Data: maximum shift of a host atom and density of states near the Fermi level of scandium vacancies

The table lists maximum shift of a host atom and density of states near the Fermi level for 9 scandium vacancies, calculated with PBEsol in VASP.

```
crystal   crystal structure                                                           defect  max. shift of a host atom (Å)  DOS within 0.4 eV of the Fermi level (states/eV per atom)
YScFe4                F-43m                                     Sc vacancy, cell of 23 atoms                          0.383                                                       1.02
ScTaB4                 Pmmm                                     Sc vacancy, cell of 23 atoms                          0.030                                                       0.17
Mg2Sc              P6_3/mmc                                     Sc vacancy, cell of 23 atoms                          0.041                                                       1.06
Sc4CCl4O                  –  Sc vacancy (next to 1 C, 3 Cl and 2 O), sheet, cell of 19 atoms                          0.353                                                       0.20
ScAl3            Cu3Au type                                     Sc vacancy, cell of 31 atoms                          0.065                                                       0.35
ScTaC2                 Pmmn                                     Sc vacancy, cell of 31 atoms                          0.088                                                       0.25
Sc2CO                  R-3m                                     Sc vacancy, cell of 27 atoms                          0.189                                                       0.34
ScTaInC               P-6m2                                     Sc vacancy, cell of 31 atoms                          0.088                                                       0.44
ScAuGe               P6_3mc                                     Sc vacancy, cell of 35 atoms                          0.151                                                       0.26
```

The maximum shift of a host atom of the Sc vacancy in YScFe4, 0.383 Å, is the largest in the table. That of the Sc vacancy in ScTaB4, 0.030 Å, is the smallest. Sorting by density of states near the Fermi level gives no clear pattern in maximum shift of a host atom. Of the crystals listed, 3 contain tantalum. Their mean maximum shift of a host atom is 0.069 Å, against 0.197 Å for the others.